The table below lists the net spin moment per atom, density of states near the Fermi level and degree of spin polarisation near the Fermi level of 8 crystals of space group I-4m2, as calculated with PBE in CP2K 2026.2. The crystal structures used here had previously been relaxed with PBEsol.

```
crystal    net moment per atom (μB)  DOS within 0.2 eV of the Fermi level (states/eV per atom)  degree of spin polarisation (%)
CaMnFeP2                       0.20                                                      0.706                            47.27
BaNbMnSb2                      0.45                                                      0.563                            28.14
BaNbMnBi2                      0.41                                                      0.552                            39.91
HfVO4                          0.17                                                      0.545                            98.98
BaNbMnP2                       0.42                                                      0.504                            18.00
TiVO4                          0.17                                                      0.501                            94.98
BaNbMnAs2                      0.43                                                      0.468                            29.55
VSbO4                          0.31                                                      0.309                            68.93
```

Going down the group for the one changing element, the net spin moment per atom varies without a consistent direction: BaNbMnP2 0.42 μB, BaNbMnAs2 0.43 μB, BaNbMnSb2 0.45 μB, BaNbMnBi2 0.41 μB. The degree of spin polarisation near the Fermi level tends to decrease as the net spin moment per atom increases. Crystals whose net spin moment per atom is larger mostly show a lower degree of spin polarisation near the Fermi level. The tendency is not followed by BaNbMnSb2 and BaNbMnP2. Here BaNbMnSb2 has the larger net spin moment per atom, 0.45 μB compared with 0.42 μB, while its degree of spin polarisation near the Fermi level of 28.14 % is higher than the value of 18.00 % for BaNbMnP2. The 4 crystals that contain niobium have a mean net spin moment per atom of 0.43 μB, compared with 0.21 μB for the remaining crystals.